We start from a table of 7 crystals of space group P3m1. For each one it gives the band gap, effective electron mass and effective hole mass, as calculated with AM05 in SIESTA. The structures were not relaxed with the same method: that step was done earlier with r2SCAN.

```
crystal,band gap (eV),electron mass (mₑ),hole mass (mₑ)
ZnCd5Se3S3,0.840,0.10,0.27
Si2GePbO8,0.716,0.55,2.14
HfTi2SiC4,0.669,0.63,1.28
ZrSi2GeO8,4.601,0.88,1.93
LaScO3,3.531,1.04,1.94
Lu2YSc3O9,3.333,1.40,0.91
TiSi2GeO8,4.354,4.03,1.80
```

Comparing the effective hole mass and the band gap column, we find no clear trend between them. The effective hole mass ranges from 0.27 mₑ for ZnCd5Se3S3 up to 2.14 mₑ for Si2GePbO8.

As a rule, AM05 underestimates band gaps compared with measurement. Whether all of these crystals can be made is not something such calculations reveal. Some have only been studied on paper.